# Distance to the site's neighbours, substitution energy and change in volume per atom of germanium-doped crystals that contain oxygen

Here are distance to the site's neighbours, substitution energy and change in volume per atom of 10 germanium-doped crystals that contain oxygen. Every number comes from a PET-OMat-S calculation in UPET.

\begin{tabular}{lrrrrr}
\hline
crystal & crystal structure & defect & mean distance to neighbours (Å) & substitution energy (eV) & change in volume (\%) \\
\hline
Sr3AlO4F & I4/mcm & Ge-doped, cell of 36 atoms & 1.789 & 4.1 & 1.232 \\
Ag3AsO4 & P-43n & Ge-doped, cell of 32 atoms & 1.794 & -0.3 & -1.171 \\
Si3Se2O4 & C2 & Ge-doped, cell of 27 atoms & 1.810 & 1.7 & 0.911 \\
Mg2ScGa3O8 & Cm & Ge-doped, cell of 28 atoms & 1.886 & 1.6 & 0.410 \\
AlPO4 & I-4 & Ge-doped, cell of 30 atoms & 1.927 & 6.0 & 0.810 \\
ScAlMgO4 & R3m & Ge-doped, +0.5\% biaxial strain in the (0001) plane, cell of 28 atoms & 1.938 & 5.0 & 1.091 \\
ScAlO3 & R32 & Ge-doped, cell of 40 atoms & 1.960 & 4.4 & 0.195 \\
Na3BiO4 & P2/c & Ge-doped, cell of 32 atoms & 1.970 & -0.6 & -2.918 \\
PbO2 & Pa-3 & Ge-doped, cell of 48 atoms & 1.978 & -1.4 & -2.470 \\
ScZnInO4 & R3m & Ge-doped, cell of 28 atoms & 2.032 & 1.4 & -1.747 \\
\hline
\end{tabular}

In most cases, the crystal with the larger change in volume per atom has the smaller distance to the site's neighbours. Ge-doped ScAlMgO4 goes against this: its change in volume per atom is larger than that of Ge-doped Ag3AsO4 (1.091 % against −1.171 %), yet its distance to the site's neighbours is larger (1.938 Å against 1.794 Å).